### Summary of work function and density of states near the Fermi level in films with (001) faces

Using GPAW with PBE, we computed the work function and density of states near the Fermi level of 10 films with (001) faces. The table summarizes the results. Structural relaxation was done separately, with PBEsol.

```
crystal,crystal structure,film,work function (eV),DOS within 0.2 eV of the Fermi level (states/eV per atom)
Co(001),fcc,5.2 Å,3.7,1.4
WMo(001),Pmmm,15.6 Å,4.6,0.6
IrS2(001),Pa-3,5.7 Å,5.0,0.9
W2MoSi6(001),Fmmm,20.4 Å,4.3,0.3
ScS(001),rock salt,7.7 Å,2.8,0.5
NiSi(001),P2_13,8.9 Å,4.7,0.3
ZrSi2(001),Fddd,11.2 Å,3.4,0.5
Au(001),fcc,10.2 Å,4.7,0.2
TiN(001),rock salt,6.3 Å,2.9,0.4
Nb(001),–,"10 Å, Nb at the surface",3.6,1.0
```

Comparing density of states near the Fermi level with work function across the table reveals no clear pattern. The largest work function in the table belongs to IrS2(001) (5.0 eV), the smallest to ScS(001) (2.8 eV).